Computed density of states near the Fermi level, distance to the site's neighbours and change in volume per atom for point defects in crystals that contain hafnium

This table collects the density of states near the Fermi level, distance to the site's neighbours and change in volume per atom of 11 point defects in crystals that contain hafnium. Each value was calculated in VASP with PBEsol.

| crystal | crystal structure | defect | DOS within 0.4 eV of the Fermi level (states/eV per atom) | mean distance to neighbours (Å) | change in volume (%) |
|---|---|---|---|---|---|
| HfN | rock salt | Al-doped, cell of 32 atoms | 0.277 | 2.12 | -1.303 |
| HfTiC2 | P4/mmm | V-doped, cell of 32 atoms | 0.190 | 2.20 | -0.687 |
| HfC | I4/mmm | N-doped, +0.5% biaxial strain in the (001) plane, cell of 32 atoms | 0.146 | 2.31 | -0.178 |
| Hf3TiC2N2 | R3m | 16.7% Zr | 0.260 | 2.28 | 0.520 |
| Hf4CN3 | Cmmm | 12.5% Zr | 0.254 | 2.28 | 0.543 |
| Hf2Cu | I4/mmm | 25% Zr, −0.8% biaxial strain in the (001) plane | 0.630 | 3.00 | 0.596 |
| Hf2Ti2VN5 | I4mm | 10% C | 0.504 | 2.17 | 0.716 |
| Zr2HfN3 | P-3m1 | 8.33% C | 0.300 | 2.26 | 0.735 |
| HfTi3N2 | Amm2 | 8.33% Sn | 0.520 | 2.36 | 2.299 |
| HfV2 | cubic Laves | Y-doped, cell of 24 atoms | 1.701 | 3.15 | 2.345 |
| Zr2Hf3N5 | R-3m | 20% Cl | 0.398 | 2.83 | 11.563 |

- Among these crystals, Zr2Hf3N5 with 20% Cl has the largest change in volume per atom, at 11.563 %, and Al-doped HfN the smallest, at -1.303 %.
- In general, a larger change in volume per atom goes with a higher density of states near the Fermi level, although the trend is not strict.
- The comparison of Zr2Hf3N5 with 20% Cl with Hf2Cu with 25% Zr departs from the trend: the change in volume per atom is 11.563 % for Zr2Hf3N5 with 20% Cl and 0.596 % for Hf2Cu with 25% Zr, but the density of states near the Fermi level is 0.398 states/eV per atom and 0.630 states/eV per atom, so Zr2Hf3N5 with 20% Cl has the lower value.
- A further exception is N-doped HfC against Al-doped HfN: its change in volume per atom is larger (-0.178 % against -1.303 %), yet its density of states near the Fermi level is lower (0.146 states/eV per atom against 0.277 states/eV per atom).